Mean nearest-neighbour distance and electron affinity for films that contain lanthanum

For 10 films that contain lanthanum, the mean nearest-neighbour distance and electron affinity were calculated in the unnamed code at the PBEsol level and are listed in the table.

```
crystal              crystal structure                     film  mean nearest-neighbour distance (Å)  electron affinity (eV)
Li7La3Ag2Bi6(10-10)                  –  12 Å, Ag at the surface                                2.846                     4.5
Li7La3Cu2Bi6(10-10)                  –  12 Å, Cu at the surface                                2.748                     4.4
Li3LaBi2(10-10)                      –  12 Å, Li at the surface                                2.856                     3.7
LaNiBi(110)               half-Heusler                   11.7 Å                                2.696                     3.4
LaCoSi(100)                     P4/nmm                    4.0 Å                                2.274                     3.0
Ba2LaTaO6(010)                    C2/m                   12.1 Å                                2.145                     2.4
KLaHf2O6(100)                    I-42m                   11.4 Å                                2.120                     2.2
KLaTiO4(100)                    P4/nmm                    5.7 Å                                2.083                     1.9
LaSO(110)                         Cmce                   13.4 Å                                2.225                     1.8
LaLuY2O6(11-20)                   P3m1                    7.4 Å                                2.179                     1.5
```

Crystals with a larger electron affinity mostly have a larger mean nearest-neighbour distance as well. Ba2LaTaO6(010) goes against this tendency. Its electron affinity is larger than that of LaSO(110) (2.4 eV against 1.8 eV), yet its mean nearest-neighbour distance is smaller (2.145 Å against 2.225 Å).

A further case is KLaHf2O6(100) against LaLuY2O6(11-20): electron affinity of 2.2 eV for KLaHf2O6(100) and 1.5 eV for LaLuY2O6(11-20), so KLaHf2O6(100) has the larger electron affinity, whereas the mean nearest-neighbour distance of KLaHf2O6(100) is smaller (2.120 Å against 2.179 Å). Among the 3 crystals that contain lithium, the electron affinity averages 4.2 eV. The other crystals average 2.3 eV. The largest electron affinity in the table belongs to Li7La3Ag2Bi6(10-10) (4.5 eV), the smallest to LaLuY2O6(11-20) (1.5 eV).